**Formation energy and mean nearest-neighbour distance of crystals of space group C2/m**

The table below lists the formation energy and mean nearest-neighbour distance of 14 crystals of space group C2/m, calculated with r2SCAN in the unnamed code.

| crystal | formation energy (eV/atom) | mean nearest-neighbour distance (Å) |
|---|---|---|
| NbW2Mo3 | −0.0540 | 2.734 |
| RbLuAg8Sb4 | −0.1726 | 2.879 |
| CrWSi4 | −0.2635 | 2.519 |
| Pd5Si3Ge2 | −0.2996 | 2.425 |
| LuScGa6N8 | −0.5867 | 2.058 |
| HfTa2NbC4 | −0.8525 | 2.235 |
| ZrHfTi4N6 | −1.9013 | 2.156 |
| ZrHfN2 | −1.9189 | 2.260 |
| WSiGe2O8 | −2.0110 | 1.843 |
| V3WO8 | −2.5646 | 1.927 |
| Ti3Pb2O8 | −2.7081 | 1.998 |
| Sr4TiSnO8 | −2.9928 | 2.114 |
| ZrHfSi2O8 | −3.1380 | 1.778 |
| ZrSiO4 | −3.2048 | 1.747 |

On the whole, the mean nearest-neighbour distance follows the formation energy. Where the formation energy is higher, the mean nearest-neighbour distance is usually larger too. Compare LuScGa6N8 with ZrHfN2. The former has the higher formation energy, −0.5867 eV/atom against −1.9189 eV/atom, but its mean nearest-neighbour distance is smaller, 2.058 Å against 2.260 Å. The mean nearest-neighbour distance ranges from 1.747 Å for ZrSiO4 to 2.879 Å for RbLuAg8Sb4.